### Table of effective electron mass and density for crystals that contain silver

Below are the effective electron mass and density of 11 crystals that contain silver. The calculations used PW91 as implemented in SIESTA.

```
crystal            electron mass (mₑ)  density (g/cm³)
K4AgCl5 (Immm)                  0.558             2.50
Na4AgCl5 (Immm)                 0.435             2.76
Li4AgCl5 (Immm)                 0.559             2.84
Rb4AgCl5 (Immm)                 0.560             3.19
KAgCl2 (P-3m1)                  0.392             3.42
CsAgCl2 (P-3m1)                 0.359             4.26
Li2Al3AgO6 (C2/m)               0.448             4.32
AlGaAg2Te4 (I-4)                0.073             5.34
Ba2LiAgF6 (Fm-3m)               0.497             5.55
TaNbAg2O6 (R3)                  0.681             7.78
ScAgPt3O8 (R3m)                 1.421             8.59
```

No clear trend links the density to the effective electron mass across these crystals. Of all entries, ScAgPt3O8 has the highest density (8.59 g/cm³) and K4AgCl5 the lowest density (2.50 g/cm³).